This table collects calculated volume per atom and band gap for 6 crystals that contain nitrogen, obtained with LDA in VASP 6.6.1. The mean atomic mass in the table is not a calculated result but follows directly from the formula.

```
crystal	mean atomic mass (u)	volume per atom (Å³)	band gap (eV)
Nb8N5 (Cmmm)	62.6	12.2	0.00
MgIn2N2 (R-3m)	56.4	14.0	0.47
GaAlN2 (P-4m2)	31.2	10.7	3.06
AlN (rock salt)	20.5	8.1	4.80
AlN (wurtzite)	20.5	10.2	4.04
SiN2 (I-42d)	18.7	16.2	0.00
```

The volume per atom and the band gap tend to move in opposite directions: a larger volume per atom usually goes with a smaller band gap. MgIn2N2 and Nb8N5 break the pattern. The volume per atom is 14.0 Å³ for MgIn2N2 and 12.2 Å³ for Nb8N5, yet the band gap of MgIn2N2, 0.47 eV, is larger than the 0.00 eV of Nb8N5.

Compared with measurements, band gaps from LDA are usually too small.